The formation energy and net spin moment per atom given here for 10 crystals of space group P-31m came from PBE calculations run in VASP 6.6.1. The mean atomic mass in the table was not a result of the calculations but followed from the formula.

```
crystal,formation energy (eV/atom),net moment per atom (μB),mean atomic mass (u)
Hf10MnSn7,-0.346,0.000,148.4
Ta10Ga7Ni,-0.237,0.000,130.9
Ti10CoHg6,0.011,0.001,102.4
Sc10FeGe6Sn,-0.632,0.085,58.9
Hf8Ti2FeGe7,-0.609,0.095,116.0
Nb10FeSn7,-0.110,0.116,100.9
Ti8V2CuSn6,-0.256,0.147,74.2
V4Co6Ge6B,-0.152,0.173,59.1
TiNb2Mn3P6,-0.774,0.536,48.7
Ti2NbMn3P6,-0.801,0.609,44.9
```

The 3 crystals that contain niobium averaged 0.420 μB in net spin moment per atom, while all other crystals averaged 0.072 μB. In most pairs of crystals, the one with the higher mean atomic mass had the smaller net spin moment per atom. An example that did not follow was Nb10FeSn7 against Sc10FeGe6Sn. The mean atomic mass was 100.9 u for Nb10FeSn7 and 58.9 u for Sc10FeGe6Sn, yet the net spin moment per atom of Nb10FeSn7 (0.116 μB) was larger than that of Sc10FeGe6Sn (0.085 μB).